# Data set: distance to the site's neighbours and change in volume per atom of point defects in crystals that contain tantalum

This data set lists the distance to the site's neighbours and change in volume per atom of 21 point defects in crystals that contain tantalum. All values were calculated with MACE-MPA-0 in MACE 0.3.16.

```json
[
  {"crystal": "HfTa2C3", "crystal structure": "P2/m", "defect": "16.7% Si", "mean distance to neighbours (Å)": 2.49, "change in volume (%)": 7.28},
  {"crystal": "TiTaCN", "crystal structure": "R3m", "defect": "25% P", "mean distance to neighbours (Å)": 2.34, "change in volume (%)": 6.15},
  {"crystal": "Sr3Hf2TaO9", "crystal structure": "P4/mmm", "defect": "Cl-doped, cell of 30 atoms", "mean distance to neighbours (Å)": 2.43, "change in volume (%)": 3.85},
  {"crystal": "Mg2TaN3", "crystal structure": "C2/m", "defect": "Zr-doped, cell of 36 atoms", "mean distance to neighbours (Å)": 2.21, "change in volume (%)": 1.66},
  {"crystal": "Y2TaNbO8", "crystal structure": "C2", "defect": "12.5% N", "mean distance to neighbours (Å)": 1.93, "change in volume (%)": 1.42},
  {"crystal": "TaNb3Al12", "crystal structure": "Pmmm", "defect": "Zr-doped, cell of 32 atoms", "mean distance to neighbours (Å)": 2.83, "change in volume (%)": 1.20},
  {"crystal": "TaRe2", "crystal structure": "I4/mmm", "defect": "Nb-doped, cell of 27 atoms", "mean distance to neighbours (Å)": 2.76, "change in volume (%)": 0.76},
  {"crystal": "TaVO5", "crystal structure": "P4/nmm", "defect": "Ti-doped, cell of 28 atoms", "mean distance to neighbours (Å)": 1.82, "change in volume (%)": 0.66},
  {"crystal": "TiTa2NbCo8", "crystal structure": "P3m1", "defect": "4.17% Al", "mean distance to neighbours (Å)": 2.40, "change in volume (%)": 0.56},
  {"crystal": "Ta3WMo2", "crystal structure": "Amm2", "defect": "25% Ag", "mean distance to neighbours (Å)": 2.99, "change in volume (%)": 0.51},
  {"crystal": "TaNbWSi6", "crystal structure": "P2", "defect": "Ge-doped, cell of 36 atoms", "mean distance to neighbours (Å)": 2.84, "change in volume (%)": 0.48},
  {"crystal": "TaAu3Te2S2", "crystal structure": "Cmm2", "defect": "As-doped, −0.8% biaxial strain in the (010) plane, cell of 32 atoms", "mean distance to neighbours (Å)": 2.53, "change in volume (%)": 0.13},
  {"crystal": "TaCo2", "crystal structure": "P6_3/mmc", "defect": "4.17% Fe", "mean distance to neighbours (Å)": 2.39, "change in volume (%)": 0.11},
  {"crystal": "LuYTa2O8", "crystal structure": "C2", "defect": "W-doped, cell of 24 atoms", "mean distance to neighbours (Å)": 1.94, "change in volume (%)": 0.09},
  {"crystal": "TaC", "crystal structure": "rock salt", "defect": "Ga-doped, cell of 54 atoms", "mean distance to neighbours (Å)": 2.24, "change in volume (%)": 0.06},
  {"crystal": "LiTaS2", "crystal structure": "P6_3/mmc", "defect": "Mg-doped, cell of 32 atoms", "mean distance to neighbours (Å)": 2.57, "change in volume (%)": -0.26},
  {"crystal": "TaSi3C4", "crystal structure": "P3m1", "defect": "4.17% N", "mean distance to neighbours (Å)": 2.01, "change in volume (%)": -0.40},
  {"crystal": "TaNbCo6", "crystal structure": "P4/mmm", "defect": "W-doped, cell of 32 atoms", "mean distance to neighbours (Å)": 2.55, "change in volume (%)": -0.42},
  {"crystal": "ZrTa2C3", "crystal structure": "C2/m", "defect": "12.5% W", "mean distance to neighbours (Å)": 2.25, "change in volume (%)": -0.58},
  {"crystal": "TaAl3", "crystal structure": "I4/mmm", "defect": "W-doped, cell of 36 atoms", "mean distance to neighbours (Å)": 2.78, "change in volume (%)": -0.74},
  {"crystal": "TiTaSi2C4", "crystal structure": "P3m1", "defect": "25% P", "mean distance to neighbours (Å)": 1.90, "change in volume (%)": -1.57}
]
```

Across these entries, distance to the site's neighbours does not follow change in volume per atom in any obvious way. Averaged over the 4 entries that contain oxygen, the distance to the site's neighbours is 2.03 Å, compared with 2.48 Å for the rest.